The table below lists the maximum atomic spin moment and density of states near the Fermi level of 14 films with (001) faces, calculated with r2SCAN in the unnamed code.

```
crystal,crystal structure,film,max. spin moment of an atom (μB),DOS within 0.2 eV of the Fermi level (states/eV per atom)
ZrTiCu(001),–,"11 Å, Ti at the surface",1.111,0.9
Ti2Ag3(001),–,"10 Å, Ti at the surface",1.507,0.6
Sr2CrO4(001),I4/mmm,12.5 Å,1.651,0.4
Ta2NbV2Si2Ge2(001),–,"13 Å, V at the surface",1.684,0.7
Ga3CoPt2(001),–,"8 Å, Co at the surface",1.712,0.3
TaFe2MoSi4(001),–,"9 Å, Ta at the surface",2.218,0.6
FeMoSi2(001),–,"9 Å, Mo at the surface",2.270,0.5
AlGa2Fe4(001),–,"10 Å, Ga at the surface",2.535,0.3
AlFe4Si2(001),–,"10 Å, Si at the surface",2.557,0.5
Fe(001),fcc,3.4 Å,2.948,0.8
CrFe2MoSi4(001),–,"9 Å, Cr at the surface",3.071,0.5
FeNi(001),Pmma,12.9 Å,3.150,0.6
Fe2Ag3(001),–,"10 Å, Fe at the surface",3.306,0.8
Y4CrNi3(001),–,"11 Å, Cr at the surface",3.787,0.8
```

The maximum atomic spin moment ranges from 1.111 μB for ZrTiCu(001) up to 3.787 μB for Y4CrNi3(001). Sorting by density of states near the Fermi level does not sort the crystals by maximum atomic spin moment in any clear way, so the two seem unrelated in this table. The 8 crystals that contain iron have a mean maximum atomic spin moment of 2.757 μB, the others one of 1.909 μB.